**Data brief: band gap and volume per atom of crystals that contain silicon**

This brief covers 9 crystals that contain silicon. Their band gap and volume per atom were calculated with MS2, run in VASP.

\begin{tabular}{lrr}
\hline
crystal & band gap (eV) & volume per atom (Å³) \\
\hline
HfSiO4 (I4\_1/amd) & 5.71 & 10.7 \\
Hf2SiGeO8 (I-4m2) & 5.37 & 11.1 \\
TiSiO4 (P2/c) & 2.90 & 9.9 \\
FeSi (P2\_13) & 0.67 & 10.7 \\
Mg2Si (antifluorite) & 0.46 & 21.0 \\
ZrWSi4 (F222) & 0.00 & 14.8 \\
Si3Ge6SnPb2 (P31m) & 0.00 & 25.7 \\
Co2NiRuSi8 (C2/m) & 0.00 & 13.2 \\
Ti2TaCoSi4 (Pmmm) & 0.00 & 13.9 \\
\hline
\end{tabular}

Crystals that contain oxygen (3 in the table) average 4.66 eV in band gap, and the rest 0.19 eV. As a tendency, a larger band gap goes with a smaller volume per atom. For Mg2Si and Co2NiRuSi8 the order is different: Mg2Si has the larger band gap (0.46 eV versus 0.00 eV), while its volume per atom (21.0 Å³) is larger than that of Co2NiRuSi8 (13.2 Å³).